Calculations with SevenNet-0 in SevenNet gave the shear modulus, Poisson's ratio, transverse speed of sound and longitudinal speed of sound of 8 crystals that contain chlorine, which are collected in this table.

| crystal | shear modulus (GPa) | Poisson's ratio | transverse speed of sound (km/s) | longitudinal speed of sound (km/s) |
|---|---|---|---|---|
| CsGaCl3 (cubic perovskite) | 14 | 0.283 | 1.950 | 3.54 |
| CaCdH2Cl2O2 (P3m1) | 11 | 0.306 | 1.874 | 3.55 |
| Na2Hf3Cl8 (R-3m) | 16 | 0.319 | 1.854 | 3.59 |
| Ba2SiN2Cl2 (C2/m) | 10 | 0.327 | 1.712 | 3.38 |
| Na6I5Cl (C2/m) | 7 | 0.294 | 1.455 | 2.69 |
| LiAgCl2 (Pmn2_1) | 6 | 0.391 | 1.366 | 3.22 |
| CsRbCl2O6 (R3m) | 5 | 0.327 | 1.273 | 2.51 |
| Cs3RbLi2In2Cl12 (R3m) | 5 | 0.343 | 1.264 | 2.59 |

In most cases, a higher shear modulus went with a higher longitudinal speed of sound. One counterexample was CsGaCl3, whose shear modulus of 14 GPa was higher than that of CaCdH2Cl2O2, at 11 GPa. Its longitudinal speed of sound, 3.54 km/s, was nevertheless lower than the 3.55 km/s found for CaCdH2Cl2O2.